### Table of densities of states near the Fermi level for crystals of space group P4/mmm

The following 10 crystals of space group P4/mmm are shown with densities of states near the Fermi level. The calculations used optB88-vdW and were run in SIESTA. Before these calculations, all crystal structures had been relaxed with PBE. The mean atomic mass comes from the chemical formula, not from the calculations.

```
crystal    DOS within 0.2 eV of the Fermi level (states/eV per atom)  mean atomic mass (u)
LiScMn2O4                                                       0.29                 28.22
LiScFe2O4                                                       0.46                 28.45
MnAl2Cu                                                         0.40                 43.11
Sr2TiTaO6                                                       0.22                 50.01
Al2CoRh                                                         0.38                 53.95
Y2PN                                                            0.07                 55.70
AlGeAsSe                                                        0.23                 63.38
In2PN                                                           0.45                 68.66
Lu2PN                                                           0.07                 98.73
HgPt5P                                                          0.44                172.42
```

Knowing the mean atomic mass of a crystal here says little about its density of states near the Fermi level. Of these crystals, 3 contain nitrogen. Their mean density of states near the Fermi level is 0.20 states/eV per atom, against 0.35 states/eV per atom for the others.